# The bulk modulus, transverse speed of sound and shear modulus of crystals that contain rubidium as calculated

I used VASP 6.6.1 with PBE to calculate the bulk modulus, transverse speed of sound and shear modulus of 11 crystals that contain rubidium. The table collects the results.

\begin{tabular}{lrrrr}
\hline
crystal & structure & bulk modulus (GPa) & transverse speed of sound (km/s) & shear modulus (GPa) \\
\hline
RbKZn2F6 & Fm-3m & 70 & 2.81 & 34 \\
Cs2Rb2PI & R-3m & 7 & 1.07 & 3 \\
CsRb3I2Br2 & I4/mmm & 10 & 1.24 & 5 \\
Rb2WBr6 & Fm-3m & 10 & 1.02 & 5 \\
RbMnF3 & cubic perovskite & 62 & 2.62 & 28 \\
RbCl & rock salt & 14 & 1.70 & 8 \\
CsRbHfF6 & P3m1 & 20 & 1.35 & 9 \\
Rb4PdPtC4 & C2/m & 33 & 1.87 & 15 \\
Rb2HfCl6 & Fm-3m & 10 & 1.24 & 5 \\
RbF & P6\_3/mmc & 20 & 1.38 & 6 \\
CsRb3H2Br2 & I4/mmm & 11 & 1.50 & 6 \\
\hline
\end{tabular}

In most pairs of crystals, the one with the higher transverse speed of sound also has the higher shear modulus. One deviation concerns CsRb3H2Br2 and CsRbHfF6: with 1.50 km/s against 1.35 km/s, CsRb3H2Br2 has the higher transverse speed of sound, yet its shear modulus, 6 GPa, is lower than the 9 GPa of CsRbHfF6. I split the table into the 4 crystals that contain fluorine and the others. The mean transverse speed of sound is 2.04 km/s for the first group and 1.38 km/s for the second.